# Single layers: ionisation energy and electron affinity

This table holds calculated values for 8 single layers. It gives their ionisation energy and electron affinity. rVV10 in Quantum ESPRESSO was used. The geometries used here were relaxed with another method, PBE.

```
crystal    ionisation energy (eV)  electron affinity (eV)
CaHgH4O4                      4.5                   2.803
CaCdH4O4                      4.8                   2.039
MoTeSe                        5.1                   3.989
ZrTiPt2S8                     6.1                   5.501
ZrHf2TiS8                     6.4                   5.699
TiSnS4                        6.5                   6.472
ZrSnS4                        6.7                   6.434
HfSnS4                        6.7                   6.403
```

Crystals with a larger electron affinity mostly have a higher ionisation energy. TiSnS4 is an exception. Its electron affinity is larger than that of HfSnS4 (6.472 eV against 6.403 eV). But its ionisation energy is lower: 6.5 eV against 6.7 eV. The 5 crystals that contain sulfur have a mean ionisation energy of 6.5 eV. The others have a mean of 4.8 eV.